The table lists the surface energy and mean nearest-neighbour distance of 8 films with (100) faces, calculated with HSE06 in VASP 6.6.1.

```
crystal	crystal structure	film	surface energy (J/m²)	mean nearest-neighbour distance (Å)
InAlN2(100)	Pna2_1	8.6 Å	1.8	1.8869
Ta2ZnO6(100)	P4_2/mnm	9.5 Å	0.9	1.9043
TaNO(100)	P2_1/c	4.9 Å	1.2	1.9481
Al2AsP(100)	Pmn2_1	5.9 Å	0.9	2.3542
Ga2In3P5(100)	I-4m2	4.0 Å	0.6	2.3894
SrZnAsF(100)	P4/nmm	8.1 Å	0.7	2.4381
K2S3(100)	Cmc2_1	10.8 Å	0.2	2.4970
CdAg2SiTe4(100)	I-42m	6.3 Å	0.2	2.6071
```

The surface energy and the mean nearest-neighbour distance broadly move in opposite directions: where the surface energy is higher, the mean nearest-neighbour distance is mostly smaller. TaNO(100) and Ta2ZnO6(100) go against this tendency. The surface energy of TaNO(100) is higher (1.2 J/m² against 0.9 J/m²), while its mean nearest-neighbour distance is larger: 1.9481 Å against 1.9043 Å.